This table holds calculated values of maximum shift of a host atom, outward shift of the neighbours and defect formation energy for 12 antimony vacancies. The calculations used SevenNet-0+D3(BJ) and were run in SevenNet 0.13.0.

```
crystal    crystal structure                                                defect  max. shift of a host atom (Å)  mean outward shift of neighbours (Å)  defect formation energy (eV)
Sb2Te3                  R-3m                          Sb vacancy, cell of 34 atoms                            0.2                                   0.0                           0.7
Bi2SbTe3                P3m1            Sb vacancy (6-fold site), cell of 35 atoms                            0.1                                   0.0                           0.9
InSbTe2Se                R3m                          Sb vacancy, cell of 34 atoms                            0.2                                   0.0                           1.2
BiSbSe3                  R3m                          Sb vacancy, cell of 34 atoms                            0.1                                   0.0                           1.3
SrZnSbF               P4/nmm                          Sb vacancy, cell of 31 atoms                            0.4                                  -0.4                           1.3
Sb4Se3SI4                 Pm            Sb vacancy (site 2 of 4), cell of 23 atoms                            1.9                                  -0.4                           1.6
GaSb             zinc blende                          Sb vacancy, cell of 31 atoms                            0.6                                  -0.6                           1.7
Al2SbAs                 P3m1                          Sb vacancy, cell of 35 atoms                            0.8                                  -0.3                           1.9
Ga6Sb5As                P3m1            Sb vacancy (site 1 of 5), cell of 35 atoms                            0.6                                  -0.6                           1.9
Al2GaSb3                P3m1  Sb vacancy (next to 1 Al and 3 Ga), cell of 23 atoms                            1.1                                  -0.5                           2.1
SbSI                    Pnma                          Sb vacancy, cell of 23 atoms                            0.2                                   0.0                           2.3
Li2TaSbO6                 R3                          Sb vacancy, cell of 39 atoms                            0.5                                   0.2                          12.7
```

As the maximum shift of a host atom grows, the outward shift of the neighbours tends to fall, though not in every case. An exception appears between the Sb vacancy in Sb4Se3SI4 (maximum shift of a host atom 1.9 Å, outward shift of the neighbours -0.4 Å) and the Sb vacancy in GaSb (maximum shift of a host atom 0.6 Å, outward shift of the neighbours -0.6 Å). The maximum shift of a host atom is larger for the Sb vacancy in Sb4Se3SI4, but its outward shift of the neighbours is larger. Averaged over the 3 crystals that contain tellurium, the maximum shift of a host atom is 0.2 Å. The remaining crystals average 0.7 Å.

Energies below refer to neutral defects, with atoms added or removed by exchange with the pure elements.